Each row of the table is one of 15 films that contain sulfur, and the columns give the electron affinity, minimum direct gap and ionisation energy. These numbers were not measured but calculated, with HSE06 in VASP. The atomic positions and cell shapes come from an earlier relaxation with PBE.

```
crystal            crystal structure                   film  electron affinity (eV)  minimum direct gap (eV)  ionisation energy (eV)
ScInS3(010)                       Cm                  7.6 Å                   4.521                    2.530                    7.05
Ge2TeS(010)                       Cm                  8.1 Å                   3.850                    1.621                    5.34
SnPb2Se2S(11-20)                P3m1                  8.6 Å                   3.320                    1.720                    4.86
Cd3SeS2(11-20)                  P3m1                  6.4 Å                   3.826                    2.592                    6.42
ScAgS2(11-20)                    R3m                  5.6 Å                   3.517                    2.861                    6.28
BeS(110)                 zinc blende                 12.1 Å                   3.453                    4.414                    7.16
Al2CS(11-20)                     R3m                  5.2 Å                   4.087                    0.764                    4.85
Mg5Se2S3(11-20)                  R3m                  6.2 Å                   2.869                    3.845                    6.70
Li2S(110)               antifluorite                  4.0 Å                   1.598                    4.395                    5.95
CdS(10-10)                    P6_3mc                  7.3 Å                   4.087                    2.346                    6.43
Ge5Te3SeS(010)                    Cm                  6.2 Å                   4.161                    1.151                    5.28
Si4SO7(010)                        –  9 Å, S at the surface                   4.548                    2.222                    6.77
TiSnS4(110)                     Imma                  5.1 Å                   4.868                    1.794                    6.66
ZnBe3Te2S2(11-20)                R3m                  3.8 Å                   2.489                    4.141                    6.56
ScCuS2(11-20)                   P3m1                  7.5 Å                   3.213                    2.556                    5.77
```

Among these crystals, the electron affinity is largest for TiSnS4(110), where it reaches 4.868 eV. It is smallest for Li2S(110), at 1.598 eV. There is a tendency in the table: where the minimum direct gap is larger, the electron affinity is usually smaller. It is a tendency, not a strict law, so some crystals may not follow it. One exception is given by ScInS3(010) and Ge2TeS(010), with values of minimum direct gap of 2.530 eV and 1.621 eV and values of electron affinity of 4.521 eV and 3.850 eV. Here the crystal with the larger minimum direct gap, ScInS3(010), has the larger electron affinity. BeS(110) and Li2S(110) have nearly the same minimum direct gap, 4.414 eV and 4.395 eV, but their electron affinity differs clearly: 3.453 eV against 1.598 eV.